**Net spin moment per atom and density of states near the Fermi level of crystals that contain copper**

Calculated with LDA in SIESTA: net spin moment per atom and density of states near the Fermi level for 9 crystals that contain copper. All structures had been relaxed with r2SCAN before these calculations. The mean atomic mass is fixed by the formula and is not a result of the runs.

| crystal | structure | net moment per atom (μB) | DOS within 0.2 eV of the Fermi level (states/eV per atom) | mean atomic mass (u) |
|---|---|---|---|---|
| CoCu2PbSe4 | I-42m | 0.29 | 0.7 | 88.6 |
| Al2Ni2Cu3Ag3 | Pm | 0.03 | 0.6 | 68.6 |
| HfCoCu2Se4 | I-42m | 0.38 | 0.6 | 85.0 |
| Ti2Cu3 | I4/mmm | 0.00 | 1.1 | 57.3 |
| VCu8 | I4/mmm | 0.27 | 0.7 | 62.1 |
| TiCoCu2Se4 | I-42m | 0.37 | 0.7 | 68.7 |
| Ti3Cu4 | I4/mmm | 0.05 | 0.6 | 56.8 |
| Ti3Al2Ni2Cu3 | Amm2 | 0.00 | 1.0 | 50.6 |
| ZnCuO2 | I4_1/amd | 0.00 | 0.7 | 40.2 |

Crystals that contain selenium (3 of them) average 0.35 μB in net spin moment per atom. The others average 0.06 μB. A larger net spin moment per atom generally goes with a higher mean atomic mass here, though not in every case. HfCoCu2Se4 and CoCu2PbSe4 go against this: HfCoCu2Se4 has the larger net spin moment per atom (0.38 μB against 0.29 μB) but the lower mean atomic mass (85.0 u against 88.6 u).